**Calculated surface energy and work function of films with (0001) faces**

For 16 films with (0001) faces, surface energy and work function were computed. The method was r2SCAN, and the program was GPAW. The table shows the results.

| crystal | crystal structure | film | surface energy (J/m²) | work function (eV) |
|---|---|---|---|---|
| ScSn3(0001) | P6_3/mmc | 8.4 Å | 0.367 | 3.867 |
| LiHg3(0001) | P6_3/mmc | 7.2 Å | 0.465 | 3.921 |
| Te(0001) | P3_221 | 13.9 Å | 0.489 | 4.641 |
| Li(0001) | hcp | 10.0 Å | 0.504 | 3.359 |
| ZnAg3(0001) | P6_3/mmc | 11.6 Å | 0.907 | 4.646 |
| WSn2(0001) | P6_222 | 10.0 Å | 0.975 | 4.205 |
| V3S4(0001) | P6_3/m | 8.0 Å | 0.994 | 4.797 |
| GaAs(0001) | R-3m | 20.0 Å | 1.401 | 4.408 |
| Ti3Pb(0001) | P6_3/mmc | 4.7 Å | 1.465 | 4.160 |
| Ti3Sn(0001) | P6_3/mmc | 7.0 Å | 1.766 | 4.255 |
| TaGe2(0001) | P6_222 | 11.2 Å | 1.887 | 4.425 |
| Hf(0001) | hcp | 10.0 Å | 1.932 | 4.490 |
| CrSi2(0001) | P6_422 | 6.3 Å | 1.982 | 4.179 |
| WSi2(0001) | P6_222 | 11.0 Å | 2.016 | 4.219 |
| MoSi2(0001) | P6_222 | 11.0 Å | 2.104 | 4.118 |
| NbSi2(0001) | P6_222 | 11.0 Å | 2.405 | 4.056 |

The surface energy and the work function show no clear relation in this table.